### Computed effective electron mass, density, effective hole mass and mean nearest-neighbour distance of selected crystals that contain zinc

The table lists the effective electron mass, density, effective hole mass and mean nearest-neighbour distance of 11 crystals that contain zinc, calculated with PBE in VASP 6.6.1.

```
crystal         structure  electron mass (mₑ)  density (g/cm³)  hole mass (mₑ)  mean nearest-neighbour distance (Å)
K6ZnSe4            P6_3mc               0.281             2.79             1.1                               2.9721
MgZn2HgS4            P3m1               0.150             4.46             0.4                               2.4110
Zn3Cd4Te6Se           R3m               0.060             5.46             0.2                               2.7172
Zn5CdSe2S4           P3m1               0.132             4.51             0.3                               2.3877
MgZnSiO4             Imma               0.331             4.38             1.2                               1.7999
Zn5CdSe3S3           P3m1               0.119             4.68             0.3                               2.4212
Mg3Zn2CdHg2Te8         C2               0.088             5.32             0.2                               2.7462
Mg2Zn2SeS3             Cm               0.199             3.27             0.5                               2.4034
Zn2CdS3              P3m1               0.149             4.25             0.4                               2.3866
Zn7HgS8              P3m1               0.156             4.53             0.4                               2.3709
Mg2ZnCd3O6             Cm               0.174             5.23             0.6                               2.0502
```

Crystals with a higher density tend to have a smaller effective electron mass. Mg2ZnCd3O6 deviates from this trend: its density (5.23 g/cm³) exceeds that of Zn5CdSe2S4 (4.51 g/cm³), yet its effective electron mass (0.174 mₑ) is larger than that of Zn5CdSe2S4 (0.132 mₑ). Density is almost the same for MgZn2HgS4 and MgZnSiO4 (4.46 g/cm³, 4.38 g/cm³), whereas their effective electron mass values are 0.150 mₑ and 0.331 mₑ.